### Computed minimum direct gap and lattice parameter a in crystals of space group R-3c

Below are 10 crystals of space group R-3c. Their minimum direct gap and lattice parameter a come from vdW-DF-cx calculations run in SIESTA. The mean atomic mass is not a calculated result. It follows directly from the formula.

| crystal | mean atomic mass (u) | minimum direct gap (eV) | a (Å) |
|---|---|---|---|
| GaBO3 | 26 | 3.929 | 4.624 |
| ScBO3 | 21 | 4.336 | 4.771 |
| LuBO3 | 47 | 5.401 | 4.930 |
| AlInO3 | 38 | 2.000 | 5.215 |
| LiNbO3 | 30 | 2.522 | 5.238 |
| YAlO3 | 33 | 5.090 | 5.277 |
| LaAlO3 | 43 | 3.906 | 5.377 |
| AlBiO3 | 57 | 2.578 | 5.392 |
| LaGaO3 | 51 | 3.596 | 5.561 |
| CsSrF3 | 56 | 6.637 | 6.753 |

The lattice parameter a and the mean atomic mass tend to go together. A larger lattice parameter a usually comes with a higher mean atomic mass. Compare YAlO3 and LuBO3: the lattice parameter a is 5.277 Å for YAlO3 and 4.930 Å for LuBO3, while the mean atomic mass is 33 u and 47 u. So here the larger lattice parameter a goes with the lower mean atomic mass.